Computed mean nearest-neighbour distance, band gap and birefringence for crystals of space group I-42m

Below are the mean nearest-neighbour distance, band gap and birefringence of 8 crystals of space group I-42m, obtained from PBEsol calculations in the unnamed plane-wave code. Unlike the other columns, the mean atomic mass comes from the formula, not from the calculations.

```
crystal    mean nearest-neighbour distance (Å)  mean atomic mass (u)  band gap (eV)  birefringence, extraordinary less ordinary index
Na3NbO8                                  1.746                  24.2            2.8                                              0.04
K3NbO8                                   1.825                  28.2            2.8                                              0.00
Rb3NbO8                                  1.853                  39.8            2.8                                             −0.01
Cs3NbO8                                  1.887                  51.6            2.9                                              0.00
ZnGa2GeN4                                1.908                  41.7            1.6                                              0.01
Al4CN2O                                  1.911                  20.5            1.9                                             −0.01
Zn2GaAgS4                                2.319                  54.6            1.5                                             −0.02
Mg2ZnHgS4                                2.382                  55.4            1.7                                             −0.09
```

No crystal in the table exceeds Na3NbO8 in birefringence, at 0.04, and none falls below Mg2ZnHgS4, at -0.09. The birefringence broadly decreases as the mean nearest-neighbour distance increases across the table. ZnGa2GeN4 is an exception: its mean nearest-neighbour distance is larger than that of Rb3NbO8 (1.908 Å against 1.853 Å), yet its birefringence is higher (0.01 against -0.01). Replacing one element by its heavier group neighbours does not shift the birefringence steadily either way: Na3NbO8 0.04, K3NbO8 0.00, Rb3NbO8 -0.01, Cs3NbO8 0.00.